We look at 8 sheets that contain hydrogen. The table gives their ionisation energy, minimum direct gap and electron affinity. The values were calculated in VASP 6.6.1 with rev-vdW-DF2.

```
crystal                  form  ionisation energy (eV)  minimum direct gap (eV)  electron affinity (eV)
SnPHO3           single layer                   6.311                      4.1                     2.3
ScHO2            single layer                   5.350                      3.8                     1.6
MgH2O2               3 layers                   4.592                      3.1                     1.5
Mg2H2O3              2 layers                   3.968                      2.5                     1.5
SiH                  3 layers                   5.314                      2.2                     3.2
ZnCdH4O4         single layer                   4.356                      2.1                     2.3
CdH2O2               3 layers                   4.492                      1.8                     2.7
Si3H      parallel, H over Si                   4.823                      1.4                     3.9
```

Of all the crystals, SnPHO3 has the largest minimum direct gap. It is 4.1 eV. At the other end stands Si3H, with 1.4 eV. As a rule, the electron affinity is smaller in the crystals whose minimum direct gap is larger. The rule is not strict. SnPHO3 has a larger minimum direct gap than Mg2H2O3 (4.1 eV against 2.5 eV). Yet its electron affinity is larger: 2.3 eV against 1.5 eV.